The table lists basal-plane lattice thermal conductivity at 300 K and effective electron mass for 13 crystals of space group P3m1 that contain tellurium, all calculated with r2SCAN in the unnamed plane-wave code.

```
crystal      basal-plane lattice thermal conductivity at 300 K (W/(m K))  electron mass (mₑ)
Zn4Te2SeS                                                           8.41               0.153
Cd4Te2SeS                                                           3.68               0.099
MgCd5Te4Se2                                                         4.29               0.123
Cd5HgTe4Se2                                                         1.87               0.062
Zn3TeS2                                                            11.25               0.169
ZnCd3Te2Se2                                                         5.27               0.096
ZnCdTe2                                                             4.43               0.102
Cd6Te3Se2S                                                          3.62               0.099
MgCd3Te2Se2                                                         5.13               0.130
MgZn3Te2Se2                                                         8.37               0.138
Zn3CdTe2Se2                                                         5.13               0.110
Mg2Zn2TeS3                                                          7.31               0.207
MgHgTe2                                                             2.29               0.068
```

On the whole, a larger effective electron mass went with a higher basal-plane lattice thermal conductivity at 300 K in this table. MgCd5Te4Se2 and ZnCd3Te2Se2 did not fit the tendency. MgCd5Te4Se2 had the larger effective electron mass, 0.123 mₑ against 0.096 mₑ, and still the lower basal-plane lattice thermal conductivity at 300 K, 4.29 W/(m K) against 5.27 W/(m K). The highest basal-plane lattice thermal conductivity at 300 K was found for Zn3TeS2, at 11.25 W/(m K). The lowest basal-plane lattice thermal conductivity at 300 K was that of Cd5HgTe4Se2, at 1.87 W/(m K).